## Calculated Debye temperature, volume per atom and longitudinal speed of sound for crystals that contain tungsten

The table lists the Debye temperature, volume per atom and longitudinal speed of sound of 6 crystals that contain tungsten, calculated with PW91 in SIESTA.

| crystal | elastic Debye temperature (K) | volume per atom (Å³) | longitudinal speed of sound (km/s) |
|---|---|---|---|
| TiWCN (R3m) | 610 | 10.25 | 7.05 |
| WN (NiAs type) | 576 | 10.29 | 6.55 |
| Li2TiWO6 (R3) | 443 | 10.89 | 5.33 |
| WN (wurtzite) | 332 | 11.95 | 5.37 |
| WN (WC type) | 489 | 10.43 | 6.14 |
| MgW2 (cubic Laves) | 301 | 18.36 | 4.70 |

Values of the longitudinal speed of sound lie between 4.70 km/s, for MgW2, and 7.05 km/s, for TiWCN. The longitudinal speed of sound mostly increases together with the Debye temperature. Li2TiWO6 departs from this trend. Its Debye temperature is higher than that of WN (wurtzite) (443 K against 332 K), yet its longitudinal speed of sound is lower (5.33 km/s against 5.37 km/s).